Density of states near the Fermi level and mean nearest-neighbour distance of crystals that contain copper

The values below are calculated, not measured. They give the density of states near the Fermi level and mean nearest-neighbour distance of 13 crystals that contain copper, from PBEsol runs in VASP.

| crystal | structure | DOS within 0.2 eV of the Fermi level (states/eV per atom) | mean nearest-neighbour distance (Å) |
|---|---|---|---|
| ErCoCuB2 | I-4m2 | 2.164 | 2.160 |
| Co3NiCu3Ag | P-6m2 | 0.844 | 2.479 |
| NiCu2 | Immm | 0.564 | 2.480 |
| NiCu2 | Cmcm | 0.468 | 2.462 |
| AlCuIr | half-Heusler | 0.450 | 2.440 |
| NiCu6 | C2/m | 0.419 | 2.491 |
| NiCu7 | C2/m | 0.380 | 2.501 |
| CuAgPdSn | Pmn2_1 | 0.364 | 2.746 |
| AlIn5Cu3 | P3m1 | 0.333 | 2.635 |
| CdCuSi | Fmmm | 0.330 | 2.595 |
| Zn3CuSn2 | Pmm2 | 0.324 | 2.578 |
| Al5CuPt2 | Pm | 0.285 | 2.551 |
| LaCu3Pt2 | P6/mmm | 0.273 | 2.657 |

In most cases, a crystal with a higher density of states near the Fermi level has a smaller mean nearest-neighbour distance. This is a tendency, not a law. Compare CuAgPdSn and Al5CuPt2: density of states near the Fermi level 0.364 states/eV per atom and 0.285 states/eV per atom, mean nearest-neighbour distance 2.746 Å and 2.551 Å. Here the crystal with the higher density of states near the Fermi level has the larger mean nearest-neighbour distance, against the trend. The density of states near the Fermi level ranges from 0.273 states/eV per atom for LaCu3Pt2 to 2.164 states/eV per atom for ErCoCuB2.